Results for crystals of three elements: effective electron mass, maximum zone-centre phonon frequency without LO shift, band gap and elastic constant C13

The table below lists the effective electron mass, maximum zone-centre phonon frequency without LO shift, band gap and elastic constant C13 of 10 crystals of three elements. I calculated all values with PBEsol in VASP.

| crystal | structure | electron mass (mₑ) | max. phonon at Γ, no LO shift (cm⁻¹) | band gap (eV) | C13 (GPa) |
|---|---|---|---|---|---|
| InBO3 | R-3c | 0.43 | 1221.8 | 2.85 | 114 |
| K2BaS2 | P-3m1 | 0.32 | 198.8 | 2.68 | 21 |
| CaZnO2 | I4_1/amd | 0.34 | 511.2 | 2.41 | 106 |
| LiBS2 | I-42d | 0.41 | 692.9 | 2.23 | 60 |
| B2PN | I-42d | 0.33 | 924.0 | 2.20 | 126 |
| CdZnS2 | R3m | 0.14 | 324.4 | 1.27 | 47 |
| AlCuTe2 | I-42d | 0.10 | 315.4 | 1.15 | 47 |
| Al3InAs4 | R3m | 0.08 | 371.5 | 0.92 | 37 |
| TaAlC2 | P6_3mc | 0.44 | 800.4 | 0.66 | 125 |
| Mg5ZnSe6 | P4/mmm | 0.31 | 272.5 | 0.54 | 37 |

The elastic constant C13 ranges from 21 GPa for K2BaS2 up to 126 GPa for B2PN. Crystals with a higher maximum zone-centre phonon frequency without LO shift mostly have a higher elastic constant C13 as well. One counterexample is Al3InAs4 compared with AlCuTe2. Its maximum zone-centre phonon frequency without LO shift is higher (371.5 cm⁻¹ versus 315.4 cm⁻¹), while its elastic constant C13 is lower (37 GPa versus 47 GPa). The 3 crystals that contain sulfur have a mean elastic constant C13 of 43 GPa. For the others the mean is 85 GPa.